Calculated band gap and mean nearest-neighbour distance of crystals of space group Fm-3m

Here are the band gap and mean nearest-neighbour distance I calculated for 9 crystals of space group Fm-3m, using PBEsol as implemented in VASP 6.6.1.

```
crystal    band gap (eV)  mean nearest-neighbour distance (Å)
K2TaNbO6           1.766                                 2.16
Sr2ZrFeO6          0.000                                 2.07
K3CoF6             0.000                                 2.20
ScPb2BiS6          0.000                                 2.67
Li2TaNbO6          1.941                                 2.13
Na2TaNbO6          1.896                                 2.13
CaAsO3             0.371                                 2.05
Ba2TaAsO6          2.192                                 2.19
K2PtBr6            0.968                                 2.72
```

The largest mean nearest-neighbour distance belongs to K2PtBr6 and the smallest mean nearest-neighbour distance belongs to CaAsO3, with values of 2.72 Å and 2.05 Å. Between the band gap and the mean nearest-neighbour distance I can see no clear relation in this table.